# Calculated gap between filled and empty levels and maximum atomic spin moment of point defects in crystals that contain nitrogen

The following entries cover 9 point defects in crystals that contain nitrogen. Their gap between filled and empty levels and maximum atomic spin moment are calculated values, obtained with PBE0 in VASP. All structures used here had first been relaxed with r2SCAN.

```
crystal   crystal structure                                            defect  gap between filled and empty levels (eV)  max. spin moment of an atom (μB)
Si5GeN8                  Pm  Si-on-N antisite (site 8 of 8), cell of 28 atoms                                       2.2                              0.26
AlIn2N3                P3m1        In vacancy (site 1 of 2), cell of 23 atoms                                       1.4                              0.58
Sc4InN5                R-3m        Sc vacancy (site 2 of 2), cell of 29 atoms                                       0.0                              0.26
BN                 wurtzite                       B vacancy, cell of 47 atoms                                       2.8                              0.48
AlBN2                  P3m1         N vacancy (next to 1 B), cell of 35 atoms                                       2.4                              0.28
GaInN2                I-42d                      Ga vacancy, cell of 31 atoms                                       0.8                              0.50
Zr3Sn3N8               R-3m        Zr vacancy (6-fold site), cell of 27 atoms                                       0.0                              0.43
MgSiN2                I-42d                  N interstitial, cell of 33 atoms                                       3.1                              0.46
Si3Ge3N8                 Cc         N vacancy (site 6 of 8), cell of 27 atoms                                       2.0                              0.18
```

Sorting the crystals by maximum atomic spin moment leaves the gap between filled and empty levels without any clear pattern.